For 11 crystals that contain osmium, we calculated the Young's modulus, elastic constant C44 and Debye temperature with PBEsol, using VASP 6.6.1. The results are collected in the table below.

| crystal | Young's modulus (GPa) | C44 (GPa) | elastic Debye temperature (K) |
|---|---|---|---|
| Al2Os (I4/mmm) | 361.5 | 195 | 537 |
| LiOsO3 (R3c) | 225.6 | 117 | 504 |
| OsSi (CsCl type) | 369.0 | 103 | 449 |
| LaOs2Si2 (I4/mmm) | 212.2 | 87 | 353 |
| OsTe2 (Pa-3) | 236.6 | 82 | 344 |
| LuOs2Si2 (I4/mmm) | 221.6 | 81 | 342 |
| FeOs2Sn (Heusler) | 252.7 | 120 | 336 |
| ZrOs2 (P6_3/mmc) | 262.8 | 81 | 326 |
| TiOsTe (half-Heusler) | 172.2 | 66 | 308 |
| VOsSb (half-Heusler) | 149.2 | 52 | 283 |
| LuYZnOs (F-43m) | 117.3 | 56 | 248 |

Of all entries, Al2Os shows the highest Debye temperature and LuYZnOs the lowest, at 537 K and 248 K respectively. As a rule, though not without exceptions, the crystals with the higher Debye temperatures also show the higher elastic constants C44. LaOs2Si2 runs against this trend. Its Debye temperature is higher than that of FeOs2Sn (353 K against 336 K), yet its elastic constant C44 is lower (87 GPa against 120 GPa).